### Summary of calculated maximum atomic spin moments in crystals that contain iron

For 18 crystals that contain iron, the table gives the maximum atomic spin moments. These are calculated values, obtained with LDA+U in GPAW 26.7.0. The structures used here come from an earlier relaxation with PBEsol. Unlike the other columns, the mean atomic mass is taken from the formula rather than calculated.

```
crystal	mean atomic mass (u)	max. spin moment of an atom (μB)
Fe3N4 (Fd-3m)	31.9	3.19
Fe3S4 (F-43m)	42.3	3.37
TaFeSe2O2 (P2/m)	71.1	3.57
FeSbSe3 (R3c)	82.9	3.58
MgFeO3 (R-3)	25.6	3.59
Li2FeO3 (C2/m)	19.6	3.64
TaFeS2O2 (P2/m)	55.5	3.66
FeO (rock salt)	35.9	3.69
FeNiBi2O6 (R3)	62.8	3.78
Ba2FeMoO6 (Fm-3m)	52.2	3.96
Fe3O4 (Fd-3m)	33.1	4.02
BaNbFe2O6 (R3)	43.8	4.04
BaHfFe2O6 (R3)	52.4	4.07
MgFe2O4 (I4_1/amd)	28.6	4.11
FeCuO2 (C2/m)	37.8	4.12
Ba2NbFeO6 (P4/mmm)	51.9	4.13
LaFeBi2O6 (R3)	70.9	4.14
FeCoSb2O6 (R3)	45.4	4.16
```

In this table, FeCoSb2O6 has the largest maximum atomic spin moment, at 4.16 μB, and Fe3N4 the smallest, at 3.19 μB. Knowing the mean atomic mass of a crystal here tells you little about its maximum atomic spin moment. The mean maximum atomic spin moment is 3.91 μB for the 15 crystals that contain oxygen and 3.38 μB for all others.